**Calculated values of densities of states near the Fermi level for crystals of three elements**

I ran LAK calculations in VASP for 8 crystals of three elements, and the table gives the densities of states near the Fermi level that came out of them. The crystal structures used here had already been relaxed with PBEsol. The mean atomic mass is given by the formula and does not depend on the calculations.

<table>
<tr><th>crystal</th><th>structure</th><th>mean atomic mass (u)</th><th>DOS within 0.2 eV of the Fermi level (states/eV per atom)</th></tr>
<tr><td>HfNbSi4</td><td>Amm2</td><td>63.96</td><td>0.39</td></tr>
<tr><td>Pd2SiGe</td><td>C222</td><td>78.39</td><td>0.34</td></tr>
<tr><td>Ge2PbC</td><td>R3m</td><td>91.12</td><td>0.07</td></tr>
<tr><td>Ge3Sn4Pb</td><td>Pm</td><td>112.49</td><td>0.05</td></tr>
<tr><td>VSiC2</td><td>P6_3mc</td><td>25.76</td><td>0.44</td></tr>
<tr><td>CaNi2Ge2</td><td>I4/mmm</td><td>60.54</td><td>0.59</td></tr>
<tr><td>NiCu5Sn2</td><td>Pm</td><td>76.73</td><td>0.32</td></tr>
<tr><td>PtRhO4</td><td>Cmmm</td><td>60.33</td><td>0.58</td></tr>
</table>

Crystals with a higher mean atomic mass mostly have a lower density of states near the Fermi level. The tendency does not hold for CaNi2Ge2 and VSiC2. The mean atomic mass of CaNi2Ge2 is 60.54 u and that of VSiC2 is 25.76 u, but the density of states near the Fermi level of CaNi2Ge2, 0.59 states/eV per atom, is higher than the 0.44 states/eV per atom of VSiC2.